### Band gaps for crystals that contain oxygen: calculated values

We computed band gaps with optB86b-vdW in VASP for 9 crystals that contain oxygen, and the table gives the results. The structures used here had already been relaxed with PBEsol. Unlike the other columns, the mean atomic mass needs no calculation, since the formula fixes it.

```
crystal                 mean atomic mass (u)  band gap (eV)
TiTa2RuPb4O12 (I4/mmm)                 76.58          0.000
Ta3NbO10 (Cm)                          56.84          1.925
Pb2SeSO6 (Pm)                          62.14          3.037
Sr2Ir3O8 (R-3m)                        67.68          0.000
YNbO4 (P2/c)                           40.97          3.408
Pb3BPO3 (P6_3/mmc)                     88.92          0.000
Zn2CdO3 (Imm2)                         48.53          0.177
TaSbO5 (I4mm)                          54.67          1.996
ZrTiPb2O6 (Amm2)                       64.95          2.228
```

If you compare crystals two at a time, the one with the larger band gap mostly has the lower mean atomic mass. The tendency does not hold for Pb2SeSO6 and Zn2CdO3. The band gap is 3.037 eV for Pb2SeSO6 and 0.177 eV for Zn2CdO3, while the mean atomic mass is 62.14 u and 48.53 u respectively, so the mean atomic mass of Pb2SeSO6 is higher.